Listed below are 19 films with (100) faces that contain nickel with their mean nearest-neighbour distance and density of states near the Fermi level. All values were computed with PBEsol using VASP.

```
crystal           crystal structure                    film  mean nearest-neighbour distance (Å)  DOS within 0.2 eV of the Fermi level (states/eV per atom)
CoNiSi2(100)                 Pmn2_1                   9.4 Å                               2.2279                                                       0.42
Ni2SiGe(100)                 Pmn2_1                   6.7 Å                               2.2762                                                       0.42
HfCoNiSi2(100)                I-4m2                   7.4 Å                               2.2979                                                       0.75
CoNi2PtSi8(100)                   –  8 Å, Pt at the surface                               2.3060                                                       0.15
VNi3(100)                    I4/mmm                   3.5 Å                               2.3368                                                       1.55
CoNi3(100)                   I4/mmm                   3.5 Å                               2.3523                                                       1.52
Al5CoNi2Rh2(100)               C2/m                   5.9 Å                               2.3875                                                       0.31
GaNi2Sb(100)                 Pmn2_1                   3.6 Å                               2.3882                                                       0.82
FeNi4(100)                        –  7 Å, Ni at the surface                               2.3984                                                       1.40
ZrNiSi2(100)                 Pmn2_1                   3.9 Å                               2.4052                                                       0.44
BaNiS2(100)                  P4/nmm                   8.7 Å                               2.4272                                                       0.69
Fe2CoNi(100)                   Pmma                   7.0 Å                               2.4411                                                       1.16
TaNi3(100)                     Pmmn                   6.3 Å                               2.4783                                                       0.45
Al2Ni(100)                     Immm                   7.8 Å                               2.4865                                                       0.32
NiPt2Te3(100)                     –  8 Å, Te at the surface                               2.5081                                                       0.53
HfNi4W(100)                    C2/m                   3.9 Å                               2.5094                                                       1.21
InNiAg(100)                    I4mm                   9.4 Å                               2.5520                                                       0.56
Y2AlNi2(100)                   Immm                   8.3 Å                               2.5630                                                       0.88
NiCuAgSn(100)                Pmn2_1                   8.7 Å                               2.5867                                                       0.47
```

Sorting by mean nearest-neighbour distance does not bring the values of density of states near the Fermi level into any recognizable order. Pair with matching mean nearest-neighbour distance but differing density of states near the Fermi level: GaNi2Sb(100) (2.3882 Å, 0.82 states/eV per atom) and FeNi4(100) (2.3984 Å, 1.40 states/eV per atom). Extremes of mean nearest-neighbour distance: maximum 2.5867 Å (NiCuAgSn(100)), minimum 2.2279 Å (CoNiSi2(100)).